Mean nearest-neighbour distance, formation energy and density across crystals of three elements

I ran PET-OMat-S calculations in UPET 0.3.1 for 9 crystals of three elements, and the table collects their mean nearest-neighbour distance, formation energy and density.

```
crystal                mean nearest-neighbour distance (Å)  formation energy (eV/atom)  density (g/cm³)
Sr3BiP (P-6m2)                                      3.0696                      -0.767              3.8
MgCd5As4 (P-42m)                                    2.7689                      -0.015              5.5
GaAgSi (half-Heusler)                               2.6463                       0.183              6.0
Ni8Si7Ge (Pm)                                       2.2961                      -0.449              6.2
NiSnN2 (P3m1)                                       2.0209                       0.396              6.5
MnNiP (P-62m)                                       2.2621                      -0.575              7.1
Zn2Fe3Ni5 (P4/mmm)                                  2.5063                      -0.117              8.5
Co7Ag2Sn3 (P3m1)                                    2.5433                       0.170              9.3
HfTaSi2 (P4/mmm)                                    2.6156                      -0.304              9.6
```

Of all entries, NiSnN2 has the highest formation energy, at 0.396 eV/atom, and Sr3BiP has the lowest, at -0.767 eV/atom. I see no clear relation between mean nearest-neighbour distance and formation energy in this table. For GaAgSi the mean nearest-neighbour distance is 2.6463 Å and for HfTaSi2 it is 2.6156 Å, nearly the same, while the formation energy is 0.183 eV/atom for GaAgSi and -0.304 eV/atom for HfTaSi2.